We calculated the minimum direct gaps of 10 crystals that contain oxygen with PBE as implemented in VASP, and the values are collected in the table. Prior to these calculations, the structures were relaxed with PBEsol. The mean atomic mass column was determined from the composition alone and did not depend on the calculations.

| crystal | minimum direct gap (eV) | mean atomic mass (u) |
|---|---|---|
| SiGe2SnO8 (Cmm2) | 1.80 | 35.0 |
| LuVO4 (I4_1/a) | 2.51 | 48.3 |
| TiSnPb2O6 (Pmm2) | 2.20 | 67.7 |
| ZrTi3O8 (C222) | 2.28 | 30.2 |
| NaNbO3 (R3c) | 2.68 | 32.8 |
| GeSn3O8 (I-42m) | 1.10 | 46.4 |
| ZnCdW2O8 (P2) | 3.00 | 56.1 |
| Al3GaO6 (R-3) | 4.88 | 24.7 |
| ZrHfO4 (P2_1/m) | 4.38 | 55.6 |
| Hf3CO8 (R3m) | 3.54 | 56.3 |

The mean atomic mass and the minimum direct gap did not show any consistent trend with respect to each other in this set. The minimum direct gap was largest for Al3GaO6 (4.88 eV) and smallest for GeSn3O8 (1.10 eV). A mean minimum direct gap of 1.70 eV was found for the 3 crystals that contain tin, against 3.32 eV for the others.